Using PET-OMat-S+D3(BJ) in UPET 0.3.1, we calculate the density and mean nearest-neighbour distance for each of 8 crystals that contain oxygen. The table shows the values.

```
crystal    structure  density (g/cm³)  mean nearest-neighbour distance (Å)
Cd2SO           P3m1            5.484                                 2.30
PtO2          P6_3mc           10.502                                 2.04
BaZr2PbO6     P4/mmm            7.045                                 2.26
CaZn3O4        I-42m            4.710                                 2.02
Ga3InO6           Cm            5.971                                 1.90
MgZnO2          R-3m            5.237                                 2.12
Mg3ZnO4         Cmmm            4.422                                 2.10
HfTiO4       P-42_1m            6.982                                 1.98
```

Cd2SO has the largest mean nearest-neighbour distance in the table, 2.30 Å, and Ga3InO6 has the smallest mean nearest-neighbour distance, 1.90 Å. Sorting by density leaves the mean nearest-neighbour distance without a clear pattern.